For 8 point defects in crystals that contain platinum, the table gives maximum shift of a host atom, defect formation energy, density of states near the Fermi level and maximum atomic spin moment. The values come from r2SCAN calculations that I run in the unnamed plane-wave code.

| crystal | crystal structure | defect | max. shift of a host atom (Å) | defect formation energy (eV) | DOS within 0.4 eV of the Fermi level (states/eV per atom) | max. spin moment of an atom (μB) |
|---|---|---|---|---|---|---|
| NbCo4Pt | F-43m | Pt-on-Co antisite, cell of 24 atoms | 0.090 | 0.03 | 0.9 | 1.9 |
| Ti2VPt | Heusler | Pt vacancy, cell of 31 atoms | 0.195 | 4.03 | 0.7 | 2.1 |
| FeNi4Pd2Pt | P4mm | Pd vacancy, cell of 31 atoms | 0.134 | 1.34 | 0.9 | 3.3 |
| FeNi6Pt | Fm-3m | Ni-on-Pt antisite, cell of 32 atoms | 0.041 | 0.53 | 0.8 | 3.3 |
| MnPt8 | I4/mmm | Pt vacancy (next to 2 Mn and 10 Pt), cell of 26 atoms | 0.077 | 0.73 | 1.0 | 4.1 |
| MnPt7 | Fm-3m | O interstitial, cell of 33 atoms | 0.291 | 1.01 | 0.9 | 4.2 |
| Sc2MnPt9 | P4/mmm | H interstitial, cell of 25 atoms | 0.042 | 0.45 | 0.6 | 4.2 |
| MnPt5P | P4/mmm | N interstitial, cell of 29 atoms | 0.130 | 2.81 | 0.4 | 4.3 |

Of all the crystals here, the O interstitial in MnPt7 comes out with the largest maximum shift of a host atom (0.291 Å), while the Ni-on-Pt antisite in FeNi6Pt has the smallest (0.041 Å). I see a tendency for the maximum shift of a host atom to be larger in crystals whose defect formation energy is higher.

Compare the Ni-on-Pt antisite in FeNi6Pt with the Pt-on-Co antisite in NbCo4Pt. The defect formation energy is 0.53 eV for the Ni-on-Pt antisite in FeNi6Pt and 0.03 eV for the Pt-on-Co antisite in NbCo4Pt. The maximum shift of a host atom is 0.041 Å and 0.090 Å. So the Ni-on-Pt antisite in FeNi6Pt has the higher defect formation energy and yet the smaller maximum shift of a host atom. One more counterexample involves the O interstitial in MnPt7 and the N interstitial in MnPt5P. For the O interstitial in MnPt7 the defect formation energy is 1.01 eV, and for the N interstitial in MnPt5P it is 2.81 eV, so the N interstitial in MnPt5P has the higher defect formation energy, but the maximum shift of a host atom of the N interstitial in MnPt5P (0.130 Å) is smaller than that of the O interstitial in MnPt7 (0.291 Å).